# Computed energy above the bulk, electron affinity, ionisation energy and minimum direct gap of sheets that contain tin

The following values are calculated, not measured: energy above the bulk, electron affinity, ionisation energy and minimum direct gap for 14 sheets that contain tin, obtained with r2SCAN+rVV10 in VASP 6.6.1.

| crystal | form | energy above the bulk (J/m²) | electron affinity (eV) | ionisation energy (eV) | minimum direct gap (eV) |
|---|---|---|---|---|---|
| SnS2 | 5 layers | 0.28 | 5.193 | 7.02 | 2.06 |
| ZrSnS4 | 5 layers | 0.29 | 6.425 | 6.82 | 1.15 |
| Pt2SnS6 | single layer | 0.26 | 4.463 | 6.71 | 2.27 |
| GeSn2Se6 | single layer | 0.27 | 5.407 | 6.19 | 1.15 |
| SnPHO3 | 2 layers | 0.37 | 2.210 | 6.19 | 4.29 |
| PtSnSe2S2 | 3 layers | 0.31 | 4.882 | 6.07 | 1.38 |
| SnPS3 | 3 layers | 0.25 | 4.104 | 5.85 | 1.99 |
| MgSnP2S6 | single layer | 0.23 | 3.713 | 5.84 | 2.64 |
| GeSnSeS | 2 layers | 0.43 | 3.851 | 4.95 | 1.37 |
| Sn3Se3S | 2 layers | 0.51 | 4.641 | 4.94 | 0.46 |
| SnPbO2 | single layer | 0.40 | 1.942 | 4.92 | 3.07 |
| SnSe | 2 layers | 0.51 | 3.490 | 4.64 | 1.46 |
| Sn2TeSe | single layer | 0.46 | 3.276 | 4.41 | 1.14 |
| SnTe | 2 layers | 0.51 | 3.565 | 4.19 | 0.62 |

Crystals with a higher ionisation energy tend to have a lower energy above the bulk, although the trend is not strict. Compare ZrSnS4 with MgSnP2S6. The ionisation energy is 6.82 eV for ZrSnS4 and 5.84 eV for MgSnP2S6, so it is higher for ZrSnS4, yet the energy above the bulk of ZrSnS4, 0.29 J/m², is higher than the 0.23 J/m² of MgSnP2S6. For the 3 crystals that contain phosphorus, the energy above the bulk averages 0.28 J/m². The remaining crystals average 0.38 J/m².